## Computed change in volume per atom, distance to the site's neighbours and density of states near the Fermi level for point defects in crystals that contain titanium

The following table contains calculated values of the change in volume per atom, distance to the site's neighbours and density of states near the Fermi level for 13 point defects in crystals that contain titanium. The calculations were performed in Quantum ESPRESSO with PBEsol.

| crystal | crystal structure | defect | change in volume (%) | mean distance to neighbours (Å) | DOS within 0.4 eV of the Fermi level (states/eV per atom) |
|---|---|---|---|---|---|
| Ti3CrN4 | Pm-3m | 12.5% Cl | 8.4 | 2.342 | 0.293 |
| TiTa3NbC5 | R3m | 16.7% Pb | 5.4 | 2.649 | 0.275 |
| Ti2C | I4_1/amd | P-doped, cell of 24 atoms | 3.9 | 2.306 | 0.594 |
| Ti3VC2N2 | R3m | 12.5% S | 3.1 | 2.311 | 0.362 |
| TiIrO4 | Cmmm | Cl-doped, cell of 24 atoms | 3.1 | 2.344 | 0.342 |
| TiZn3 | Cu3Au type | 25% Zr | 3.0 | 2.790 | 0.690 |
| Hf2Ti3N5 | R-3m | 16.7% Zr | 2.4 | 2.275 | 0.354 |
| ZrTi3Si4 | Pm | 12.5% Al | 1.6 | 2.653 | 0.432 |
| Ti2Ga2PtRh | P-6m2 | 25% Nb | 0.9 | 2.832 | 0.553 |
| TiAu2 | I4/mmm | Nb-doped, cell of 27 atoms | 0.5 | 2.818 | 0.710 |
| HfTi4N5 | I4/m | 25% Zr | 0.2 | 2.182 | 0.416 |
| Ti2Sn | P6_3/mmc | 25% In | 0.2 | 2.917 | 0.942 |
| Ti4Al3Mo | Cm | 12.5% Nb, −3% biaxial strain in the (100) plane | 0.0 | 2.919 | 0.888 |

A tendency is apparent: where the change in volume per atom is larger, the density of states near the Fermi level is usually lower. One exception is P-doped Ti2C, compared with Hf2Ti3N5 with 16.7% Zr. Although the change in volume per atom of P-doped Ti2C is larger (3.9 % against 2.4 %), its density of states near the Fermi level (0.594 states/eV per atom) is higher than that of Hf2Ti3N5 with 16.7% Zr (0.354 states/eV per atom).

Another case of this kind is found in TiZn3 with 25% Zr and HfTi4N5 with 25% Zr. The change in volume per atom of TiZn3 with 25% Zr, 3.0 %, is larger than that of HfTi4N5 with 25% Zr, 0.2 %. Nevertheless, the density of states near the Fermi level of TiZn3 with 25% Zr (0.690 states/eV per atom) is higher than that of HfTi4N5 with 25% Zr (0.416 states/eV per atom). The largest change in volume per atom in the table belongs to Ti3CrN4 with 12.5% Cl (8.4 %). The smallest belongs to Ti4Al3Mo with 12.5% Nb (0.0 %). The 3 crystals that contain carbon have a mean change in volume per atom of 4.1 %, compared with 2.0 % for the remaining crystals.